Data on bulk modulus and Poisson's ratio for crystals that contain platinum

Using the unnamed code at the PBEsol level, we calculated the bulk modulus and Poisson's ratio of 12 crystals that contain platinum. The table summarizes the results.

```
crystal                bulk modulus (GPa)  Poisson's ratio
PtSnSe4 (Imma)                      36.32           0.2405
Cs2PtI4 (P4/mmm)                     8.16           0.2449
Y3ScPt4Bi4 (P-43m)                 101.59           0.3017
FeCoNi4Pt3 (Cm)                    241.06           0.3109
PdPtSi2 (Pmc2_1)                   182.94           0.3205
ThPt2 (cubic Laves)                194.24           0.3257
TiPtGe (half-Heusler)              167.36           0.3296
GaPt3 (Cu3Au type)                 249.03           0.3316
Ta8Pt (I4/mmm)                     222.24           0.3352
BaPt4Si4 (I4/m)                    137.26           0.3356
NbPt3 (Cu3Au type)                 278.87           0.3548
AgPt7 (Fm-3m)                      265.87           0.3599
```

At the extremes of bulk modulus lie NbPt3, with 278.87 GPa, and Cs2PtI4, with 8.16 GPa. In most cases, the bulk modulus is higher where the Poisson's ratio is higher. The trend does not hold for BaPt4Si4 and FeCoNi4Pt3. Although the Poisson's ratio of BaPt4Si4 is higher (0.3356 versus 0.3109), its bulk modulus, 137.26 GPa, is lower than that of FeCoNi4Pt3, 241.06 GPa. With similar Poisson's ratios of 0.3316 and 0.3356, GaPt3 and BaPt4Si4 still differ markedly in bulk modulus: 249.03 GPa against 137.26 GPa.